## Table of degrees of spin polarisation near the Fermi level for crystals of four elements

For 13 crystals of four elements, the degrees of spin polarisation near the Fermi level were calculated with PBE+U using VASP. The values are given below. Geometries were taken from a previous relaxation with PBE. The column with the mean atomic mass is derived from the formula, not from the calculated results.

| crystal | structure | mean atomic mass (u) | degree of spin polarisation (%) |
|---|---|---|---|
| La2VMnO6 | P4/mmm | 48 | 100.00 |
| SrCaCr2O4 | I4/mmm | 37 | 50.59 |
| La2VRuO6 | P4/mmm | 53 | 68.15 |
| Cr2FeAuO4 | C2/m | 53 | 51.48 |
| La2AlFeS6 | P4/mmm | 55 | 34.87 |
| SrCaFe2O4 | I4/mmm | 38 | 53.96 |
| Ba2MnCrO6 | P4/mmm | 48 | 92.60 |
| La2AlRuO6 | P4/mmm | 50 | 36.40 |
| SrCaCo2O4 | I4/mmm | 39 | 66.40 |
| Sc2Mn2N3Cl3 | P-6m2 | 35 | 24.01 |
| Mn2In2N3Cl3 | P-6m2 | 49 | 18.10 |
| La2MgCrO6 | R-3 | 45 | 100.00 |
| Sr2NbVO6 | P4/mmm | 42 | 94.07 |

Averaged over the 10 crystals that contain oxygen, the degree of spin polarisation near the Fermi level comes to 71.36 %, while the other crystals give a mean of 25.66 %. When mean atomic mass is compared with degree of spin polarisation near the Fermi level, no clear pattern is found for these crystals.